# Computed values of densities of states near the Fermi level for crystals of space group P3m1 that contain carbon

Calculations with PBEsol in CP2K were carried out for 10 crystals of space group P3m1 that contain carbon. The table gives the resulting densities of states near the Fermi level. All calculations start from geometries relaxed with rev-vdW-DF2. The mean atomic mass is not a product of the calculations. It is fixed by the chemical formula.

```
crystal     DOS within 0.2 eV of the Fermi level (states/eV per atom)  mean atomic mass (u)
TaSnPbC                                                          0.89                 129.7
PtSnPbC                                                          0.51                 133.3
NbSi3Ge2C2                                                       0.38                  43.3
TiSi3SnC3                                                        0.36                  35.9
HfSi3SnC3                                                        0.34                  52.2
GeSnPbC                                                          0.28                 102.6
Si3GeSnC3                                                        0.24                  39.0
Si3SnPbC3                                                        0.23                  55.8
Si3Ge2SnC2                                                       0.19                  46.5
Si3Ge2PbC2                                                       0.18                  57.6
```

TaSnPbC shows the highest density of states near the Fermi level, 0.89 states/eV per atom, whereas Si3Ge2PbC2 shows the lowest, 0.18 states/eV per atom. Within this set, the mean atomic mass shows no evident dependence on the density of states near the Fermi level. The mean density of states near the Fermi level is 0.27 states/eV per atom among the 7 crystals that contain silicon and 0.56 states/eV per atom among those that do not.